The table lists 12 sheets that contain vanadium with their work function and maximum atomic spin moment. We calculated these values with rev-vdW-DF2, using VASP 6.6.1.

| crystal | form | work function (eV) | max. spin moment of an atom (μB) |
|---|---|---|---|
| VS2 | single layer | 6.12 | 0.793 |
| VCrCl6 | 2 layers | 6.05 | 2.866 |
| VFeBr6 | single layer | 5.98 | 3.577 |
| VCl3 | single layer | 5.97 | 1.843 |
| VBr3 | 2 layers | 5.73 | 1.914 |
| VSnSe4 | 2 layers | 5.64 | 0.363 |
| HfVSe4 | 2 layers | 5.59 | 1.187 |
| VClO | 2 layers | 5.36 | 1.872 |
| VTe2 | turned 180°, Te over V | 5.20 | 0.930 |
| HfVTe4 | single layer | 5.06 | 1.455 |
| VTeSe | 2 layers | 5.03 | 0.851 |
| VFe2Se4 | single layer | 4.95 | 2.310 |

We find no clear trend between the work function and the maximum atomic spin moment. The maximum atomic spin moment reaches its maximum of 3.577 μB for VFeBr6. Its minimum, 0.363 μB, belongs to VSnSe4.